Using Quantum ESPRESSO at the PW91 level, we calculated the band gaps of 9 crystals of space group Cm. The table summarizes the results. Before the calculations, each crystal structure was relaxed with PBE. Unlike the other columns, the mean atomic mass comes directly from the formula, not from the calculations. Measured band gaps are typically larger than those obtained with PW91.

| crystal | mean atomic mass (u) | band gap (eV) |
|---|---|---|
| AlInP2 | 51 | 1.5 |
| GaInO3 | 47 | 1.1 |
| GaInP2 | 62 | 0.8 |
| Sc2Ge2Te5 | 97 | 0.7 |
| Y3Sc2InN6 | 46 | 0.7 |
| Si4Ge5Sn | 59 | 0.3 |
| Ga3InBiSb2P | 101 | 0.0 |
| TaMo5N6 | 62 | 0.0 |
| TaW5N6 | 99 | 0.0 |

A mean band gap of 0.8 eV is found for the 5 crystals that contain indium, against 0.2 eV for all others. Crystals with a larger band gap tend to have a lower mean atomic mass. Compared with Y3Sc2InN6, AlInP2 has a larger band gap, 1.5 eV against 0.7 eV, and nevertheless a higher mean atomic mass, 51 u against 46 u.